### Calculated elastic constant C33, Poisson's ratio, Young's modulus and mean nearest-neighbour distance of crystals that contain palladium

For 16 crystals that contain palladium, the elastic constant C33, Poisson's ratio, Young's modulus and mean nearest-neighbour distance given here were obtained from SevenNet-0 calculations carried out with SevenNet 0.13.0.

```json
[
  {"crystal": "PdTe (NiAs type)", "C33 (GPa)": 116.36, "Poisson's ratio": 0.47, "Young's modulus (GPa)": 19.2, "mean nearest-neighbour distance (Å)": 2.82},
  {"crystal": "TiPd (P4/mmm)", "C33 (GPa)": 245.07, "Poisson's ratio": 0.44, "Young's modulus (GPa)": 52.3, "mean nearest-neighbour distance (Å)": 2.79},
  {"crystal": "In2Pd3Ge (R-3m)", "C33 (GPa)": 205.44, "Poisson's ratio": 0.44, "Young's modulus (GPa)": 44.0, "mean nearest-neighbour distance (Å)": 2.65},
  {"crystal": "InAuPdSn (P3m1)", "C33 (GPa)": 132.50, "Poisson's ratio": 0.43, "Young's modulus (GPa)": 32.6, "mean nearest-neighbour distance (Å)": 2.77},
  {"crystal": "ThPd2Ge2 (I4/mmm)", "C33 (GPa)": 164.85, "Poisson's ratio": 0.43, "Young's modulus (GPa)": 54.3, "mean nearest-neighbour distance (Å)": 2.67},
  {"crystal": "PdPt (P4/mmm)", "C33 (GPa)": 204.94, "Poisson's ratio": 0.38, "Young's modulus (GPa)": 128.2, "mean nearest-neighbour distance (Å)": 2.77},
  {"crystal": "CoNiPd (P3m1)", "C33 (GPa)": 363.86, "Poisson's ratio": 0.37, "Young's modulus (GPa)": 161.2, "mean nearest-neighbour distance (Å)": 2.51},
  {"crystal": "NiPd (WC type)", "C33 (GPa)": 296.64, "Poisson's ratio": 0.37, "Young's modulus (GPa)": 132.2, "mean nearest-neighbour distance (Å)": 2.62},
  {"crystal": "Co2Cu4PdPt (P4mm)", "C33 (GPa)": 170.86, "Poisson's ratio": 0.36, "Young's modulus (GPa)": 123.6, "mean nearest-neighbour distance (Å)": 2.53},
  {"crystal": "CoNiPd2 (P-6m2)", "C33 (GPa)": 287.79, "Poisson's ratio": 0.36, "Young's modulus (GPa)": 131.4, "mean nearest-neighbour distance (Å)": 2.64},
  {"crystal": "CoNi3Pd4 (R-3m)", "C33 (GPa)": 323.79, "Poisson's ratio": 0.35, "Young's modulus (GPa)": 139.6, "mean nearest-neighbour distance (Å)": 2.64},
  {"crystal": "Co3Pd (P-6m2)", "C33 (GPa)": 364.80, "Poisson's ratio": 0.35, "Young's modulus (GPa)": 158.8, "mean nearest-neighbour distance (Å)": 2.50},
  {"crystal": "YbPd5 (P6/mmm)", "C33 (GPa)": 242.64, "Poisson's ratio": 0.35, "Young's modulus (GPa)": 113.3, "mean nearest-neighbour distance (Å)": 2.74},
  {"crystal": "Fe3Co2Pd (P-3m1)", "C33 (GPa)": 319.90, "Poisson's ratio": 0.34, "Young's modulus (GPa)": 139.5, "mean nearest-neighbour distance (Å)": 2.41},
  {"crystal": "FePd (WC type)", "C33 (GPa)": 391.10, "Poisson's ratio": 0.34, "Young's modulus (GPa)": 122.2, "mean nearest-neighbour distance (Å)": 2.66},
  {"crystal": "BePdF6 (R-3)", "C33 (GPa)": 130.78, "Poisson's ratio": 0.26, "Young's modulus (GPa)": 74.9, "mean nearest-neighbour distance (Å)": 1.78}
]
```

In general, a higher elastic constant C33 goes along with a higher Young's modulus in this set. This is not without exceptions. TiPd, whose elastic constant C33 of 245.07 GPa is higher than that of Co2Cu4PdPt (170.86 GPa), has a Young's modulus of 52.3 GPa, which is lower than the 123.6 GPa of Co2Cu4PdPt.